**The effective hole mass, mean nearest-neighbour distance, density and formation energy of crystals of space group Pnma**

The following table contains the effective hole mass, mean nearest-neighbour distance, density and formation energy of 10 crystals of space group Pnma. These values were obtained by calculation with PBE+D3(BJ), run in VASP 6.6.1.

```
crystal  hole mass (mₑ)  mean nearest-neighbour distance (Å)  density (g/cm³)  formation energy (eV/atom)
P2Se3             0.283                               2.3291              4.6                        0.02
P2S3              0.594                               2.1492              2.7                       -0.14
Sb2Se3            0.422                               2.6916              6.1                       -0.27
Sb2Se2S           0.505                               2.6345              5.6                       -0.30
HgO               1.276                               2.0659             10.6                       -0.33
Sb2SeS2           1.475                               2.5751              5.3                       -0.34
AsSI              0.508                               2.5082              4.9                       -0.36
SbSBr             0.685                               2.6560              5.0                       -0.62
BiSBr             0.910                               2.7689              6.6                       -0.73
AsPO4             3.277                               1.5939              3.7                       -1.78
```

The largest effective hole mass in the table was that of AsPO4 (3.277 mₑ), and the smallest was that of P2Se3 (0.283 mₑ). On the whole, where the formation energy was higher, the effective hole mass was smaller. This tendency did not hold for P2S3 and Sb2Se2S. Although P2S3 had the higher formation energy (-0.14 eV/atom against -0.30 eV/atom), its effective hole mass of 0.594 mₑ was larger than the 0.505 mₑ of Sb2Se2S.